The table below gives the change in volume per atom, substitution energy and distance to the site's neighbours of 13 point defects in crystals that contain germanium, as calculated with MACE-MPA-0 in MACE.

\begin{tabular}{lrrrrr}
\hline
crystal & crystal structure & defect & change in volume (\%) & substitution energy (eV) & mean distance to neighbours (Å) \\
\hline
Si3Ge3N8 & P-6 & O-doped, cell of 42 atoms & 0.3 & -1.890 & 1.8926 \\
Si3GeC2 & I-4m2 & B-doped, cell of 30 atoms & 0.7 & 0.494 & 1.9324 \\
Ge2SiN4 & spinel & Ga-doped, cell of 28 atoms & -0.3 & -0.556 & 2.0425 \\
HfGe2N4 & Cc & O-doped, cell of 28 atoms & 2.7 & -2.030 & 2.0727 \\
Si4Ge & R-3m & B-doped, cell of 40 atoms & -2.2 & 0.929 & 2.1272 \\
Si3GeSn2C4 & P3m1 & N-doped, cell of 40 atoms & 0.2 & -0.433 & 2.1533 \\
SiGe5N8 & R-3m & S-doped, cell of 28 atoms & 5.8 & 3.063 & 2.2565 \\
SiGe4 & I-4m2 & Mn-doped, cell of 30 atoms & 0.5 & 1.358 & 2.4361 \\
Ge & diamond & S-doped, cell of 54 atoms & -0.1 & 0.546 & 2.4925 \\
Ru4SiGe3 & R3 & Al-doped, cell of 32 atoms & 0.0 & -0.119 & 2.5307 \\
Si3Ge5 & P3m1 & Sb-doped, cell of 32 atoms & 1.5 & 0.506 & 2.6077 \\
GeSnSeS3 & C2/m & As-doped, cell of 24 atoms & 1.2 & 1.300 & 2.6674 \\
WSiGe & I4mm & Al-doped, cell of 27 atoms & -0.1 & -0.580 & 2.6835 \\
\hline
\end{tabular}

Comparison of the change in volume per atom with the substitution energy reveals no consistent tendency in either direction. The values of change in volume per atom lie between -2.2 %, found for B-doped Si4Ge, and 5.8 %, found for S-doped SiGe5N8. The 4 crystals that contain nitrogen have a mean change in volume per atom of 2.1 %, while the remaining crystals have a mean of 0.2 %.

Each defect is taken to be neutral. In computing its energy, atoms are exchanged with the pure elements.